r2SCAN calculations in the unnamed code give the mean nearest-neighbour distance, surface energy and density of states near the Fermi level of the 11 films with (001) faces that contain tungsten listed here.

| crystal | crystal structure | film | mean nearest-neighbour distance (Å) | surface energy (J/m²) | DOS within 0.2 eV of the Fermi level (states/eV per atom) |
|---|---|---|---|---|---|
| Nb2W(001) | I4/mmm | 14.6 Å | 2.759 | 2.603 | 0.98 |
| WMo(001) | Imma | 18.0 Å | 2.697 | 3.264 | 0.57 |
| W(001) | bcc | 9.5 Å | 2.660 | 4.359 | 0.96 |
| V4W3(001) | I4/mmm | 10.6 Å | 2.565 | 4.012 | 1.21 |
| TiW(001) | P2_1/m | 5.1 Å | 2.538 | 2.590 | 1.67 |
| WGe(001) | P2_13 | 10.0 Å | 2.522 | 1.825 | 0.48 |
| W2MoSi6(001) | C2/m | 4.5 Å | 2.522 | 2.571 | 0.51 |
| WP(001) | Pnma | 12.5 Å | 2.450 | 2.320 | 0.49 |
| WMoC(001) | P2_12_12 | 18.1 Å | 2.086 | 3.340 | 0.55 |
| TiIr2WO8(001) | Immm | 9.8 Å | 1.937 | 1.021 | 0.27 |
| AlWO4(001) | P2_1/c | 10.0 Å | 1.855 | 1.423 | 0.41 |

Crystals with a higher surface energy mostly have a higher density of states near the Fermi level as well. Compare W(001) with TiW(001): surface energy 4.359 J/m² against 2.590 J/m², density of states near the Fermi level 0.96 states/eV per atom against 1.67 states/eV per atom. The surface energy of W(001) is higher, and still its density of states near the Fermi level is lower.